Tabulated elastic constant C33 and elastic constant C11 of crystals that contain aluminium

The following table contains calculated values of the elastic constant C33 and elastic constant C11 for 14 crystals that contain aluminium. The calculations were performed in SevenNet 0.13.0 with SevenNet-0+D3(BJ).

```
crystal,C33 (GPa),C11 (GPa)
ScAl6InN8 (R-3m),527,428
AlGaWO6 (P-42_1m),381,274
AlGa4N5 (R3m),373,346
ZrAl2PbO6 (P4/mmm),338,332
Y3ScAl4In4N12 (P3m1),327,267
ScAl2GaO6 (R3),319,371
ScAlO3 (R3c),251,365
La2YAlO6 (R-3),223,249
Y2AlGaO6 (R3),166,318
Al2AsP (P-4m2),127,134
AlGa4P5 (R3m),126,121
ZnAlAsSe (R3m),117,107
AlGa4As5 (R3m),112,108
YAlO3 (P3m1),66,194
```

At 428 GPa, the elastic constant C11 of ScAl6InN8 is the highest in this set. That of ZnAlAsSe, at 107 GPa, is the lowest. The data indicate that elastic constant C11 and elastic constant C33 tend to increase together. A higher elastic constant C11 is mostly accompanied by a higher elastic constant C33.

One exception is ScAl2GaO6, compared with AlGaWO6. Although the elastic constant C11 of ScAl2GaO6 is higher (371 GPa against 274 GPa), its elastic constant C33 (319 GPa) is lower than that of AlGaWO6 (381 GPa). The comparison of ScAlO3 with ZrAl2PbO6 also runs counter to the tendency, since ScAlO3 has a higher elastic constant C11 than ZrAl2PbO6, 365 GPa against 332 GPa, but its elastic constant C33 of 251 GPa is lower than the 338 GPa found for ZrAl2PbO6. Separating the 3 crystals that contain arsenic from the rest gives mean elastic constants C11 of 116 GPa and 297 GPa, respectively.